For 9 point defects in crystals that contain oxygen, the table reports the distance to the site's neighbours, maximum gap near the Fermi level and change in volume per atom as calculated with HSE06 in the unnamed code.

\begin{tabular}{lrrrrr}
\hline
crystal & crystal structure & defect & mean distance to neighbours (Å) & max. gap near the Fermi level (eV) & change in volume (\%) \\
\hline
HfO2 & P4\_2/nmc & 12.5\% V & 1.8421 & 2.84 & -2.0 \\
Nb2O5 & C2/c & 8.33\% V & 1.9262 & 3.78 & -1.1 \\
NbGaO4 & P2/c & Ta-doped, cell of 48 atoms & 1.9903 & 4.78 & 0.1 \\
ZnWO4 & P2/c & Ga-doped, cell of 24 atoms & 2.0355 & 4.21 & -1.3 \\
Ba2LaRuO6 & R-3 & S-doped, cell of 30 atoms & 2.3451 & 1.80 & 3.5 \\
SrAl4O7 & C2/c & Se-doped, cell of 24 atoms & 2.3696 & 4.63 & 5.1 \\
SiO2 & C2/c & 2.78\% Br & 2.5483 & 3.36 & 5.8 \\
CaWO4 & I4\_1/a & 12.5\% Ba & 2.6547 & 5.88 & 3.6 \\
SrTiO3 & I4/mcm & La-doped, cell of 40 atoms & 2.7129 & 3.37 & 0.2 \\
\hline
\end{tabular}

The maximum gap near the Fermi level ranges from 1.80 eV for S-doped Ba2LaRuO6 to 5.88 eV for CaWO4 with 12.5% Ba. Knowing the maximum gap near the Fermi level of a crystal here says little about its distance to the site's neighbours.